### Calculated formation energy and density for crystals of space group P-3m1

I used VASP 6.6.1 with PBE+D3(BJ) to calculate the formation energy and density of the 11 crystals of space group P-3m1 in this table.

```
crystal      formation energy (eV/atom)  density (g/cm³)
Al2SiPbO6                         −2.11             5.57
Hf2Se3S                           −1.43             7.36
TiTaSe4                           −0.89             7.10
HfPtSe2S2                         −0.89             7.96
Zr2Pt3Se8S2                       −0.82             7.55
TiWSe4                            −0.76             7.42
NbWSe4                            −0.69             8.00
ZrPbSe4                           −0.68             6.67
TaWSe4                            −0.67             9.13
VWSe4                             −0.62             7.80
Ge2Se3S                           −0.19             5.32
```

Set side by side, the densities and formation energies of these crystals show no clear pattern. Of all entries, TaWSe4 comes out with the highest density (9.13 g/cm³). The lowest density is that of Ge2Se3S, at 5.32 g/cm³. Down one group, with everything else fixed, the density goes up step by step: VWSe4 7.80 g/cm³, NbWSe4 8.00 g/cm³, TaWSe4 9.13 g/cm³.